**Computed mean nearest-neighbour distance and formation energy for crystals that contain hafnium**

The following table holds calculated mean nearest-neighbour distance and formation energy for 13 crystals that contain hafnium. VASP was used with PBEsol for all of them. Whether all of these crystals can be made is not answered by such calculations. Some of them have only been studied on paper.

\begin{tabular}{lrrr}
\hline
crystal & structure & mean nearest-neighbour distance (Å) & formation energy (eV/atom) \\
\hline
Hf6NbC4N3 & R3m & 2.2497 & -1.352 \\
ZrHf2SiO8 & Pmm2 & 1.9777 & -3.124 \\
ZrHfSi2O8 & P2 & 1.8165 & -3.018 \\
ZrHf5C2 & C2 & 2.2554 & -0.462 \\
Mg4HfSnO8 & C2/m & 2.0205 & -2.744 \\
HfMoS5 & I4mm & 2.2729 & -0.445 \\
SrHfO3 & cubic perovskite & 2.2176 & -3.473 \\
SrHfSb6 & P4/mmm & 3.1839 & -0.242 \\
Zr4Hf2CS5 & P3m1 & 2.4930 & -1.414 \\
Hf3Ti2N5 & R-3m & 2.1808 & -1.949 \\
Hf5C2N3 & I4/mmm & 2.2414 & -1.652 \\
Zr5Hf2N7 & C2/m & 2.2470 & -1.979 \\
ZrHfTi2Si4Ge4 & P2 & 2.5972 & -0.572 \\
\hline
\end{tabular}

As a rule, a larger mean nearest-neighbour distance goes with a higher formation energy in this table. Compare SrHfO3 with ZrHfSi2O8. SrHfO3 has a mean nearest-neighbour distance of 2.2176 Å, ZrHfSi2O8 one of 1.8165 Å. Still, SrHfO3 has a lower formation energy, with −3.473 eV/atom against −3.018 eV/atom. Zr4Hf2CS5 and ZrHf5C2 also depart from the tendency: Zr4Hf2CS5 has the larger mean nearest-neighbour distance (2.4930 Å against 2.2554 Å), yet its formation energy is lower (−1.414 eV/atom against −0.462 eV/atom). SrHfSb6 has the largest mean nearest-neighbour distance, with 3.1839 Å. ZrHfSi2O8 has the smallest, with 1.8165 Å. ZrHf5C2 and SrHfO3 have nearly the same mean nearest-neighbour distance: 2.2554 Å and 2.2176 Å. Their formation energies differ clearly: −0.462 eV/atom and −3.473 eV/atom.